For 7 films that contain selenium, the minimum direct gap and ionisation energy given here were calculated with LAK, using VASP. All structures used here were previously relaxed with LDA.

| crystal | crystal structure | film | minimum direct gap (eV) | ionisation energy (eV) |
|---|---|---|---|---|
| Bi3SbTe5Se(010) | Cm | 8.6 Å | 0.6 | 4.6 |
| Ge3Se2O4(101) | – | 7 Å, Se at the surface | 1.3 | 5.5 |
| CdSe(10-10) | wurtzite | 14.8 Å | 1.8 | 5.9 |
| Ag2Se(100) | Cmcm | 4.5 Å | 2.2 | 5.6 |
| Zn2TeSe(11-20) | P3m1 | 8.2 Å | 2.7 | 5.7 |
| Zn3Cd2Se2S3(11-20) | R3m | 7.9 Å | 2.7 | 6.3 |
| BeSe(110) | zinc blende | 7.2 Å | 3.9 | 6.3 |

At the upper end of the minimum direct gap values stands BeSe(110), with 3.9 eV. At the lower end stands Bi3SbTe5Se(010), with 0.6 eV. Crystals with a higher ionisation energy tend, on the whole, to have a larger minimum direct gap as well. The tendency does not hold for CdSe(10-10) and Ag2Se(100). With an ionisation energy of 5.9 eV, CdSe(10-10) exceeds Ag2Se(100) (5.6 eV) in this respect, but its minimum direct gap of 1.8 eV is smaller than that of Ag2Se(100), which is 2.2 eV.